# Density of states near the Fermi level and defect formation energy for a set of point defects in crystals that contain carbon

Below are density of states near the Fermi level and defect formation energy of 11 point defects in crystals that contain carbon. They come from r2SCAN calculations run in GPAW 26.7.0.

```
crystal,crystal structure,defect,DOS within 0.4 eV of the Fermi level (states/eV per atom),defect formation energy (eV)
TiCrC2,R-3m,"Ti-on-Cr antisite, cell of 28 atoms",0.484,-2.160
Si7C,P-4m2,"Si-on-C antisite, cell of 32 atoms",0.043,-1.681
Ta6CN2,P312,"O interstitial, cell of 28 atoms",0.328,-1.614
Si4GeC3,Amm2,"Ge vacancy, cell of 31 atoms",0.095,-0.838
TaNbCN,R3m,"Ta-on-Nb antisite, cell of 28 atoms",0.277,0.120
TaVC,P3m1,"V-on-Ta antisite, cell of 27 atoms",0.439,0.244
WSiC2,R3m,"C vacancy (4-fold site), cell of 27 atoms",0.373,0.302
TaSiC2,P3m1,"C vacancy (next to 3 Si and 1 Ta), cell of 35 atoms",0.378,2.021
NbSiC2,R3m,"Si-on-C antisite (next to 3 Nb and 1 Si), cell of 28 atoms",0.353,2.562
TaSi4C5,P3m1,"Si vacancy (site 2 of 4), cell of 39 atoms",0.225,5.288
ZrTa2C3,P2/m,"Ta vacancy (site 3 of 3), cell of 23 atoms",0.210,5.755
```

The density of states near the Fermi level and the defect formation energy show no clear relation in this table. For the density of states near the Fermi level, the Si-on-C antisite in Si7C marks the low end of the table and the Ti-on-Cr antisite in TiCrC2 the high end. The defect energies refer to the pure elements as the source and sink of atoms. The defects carry no charge.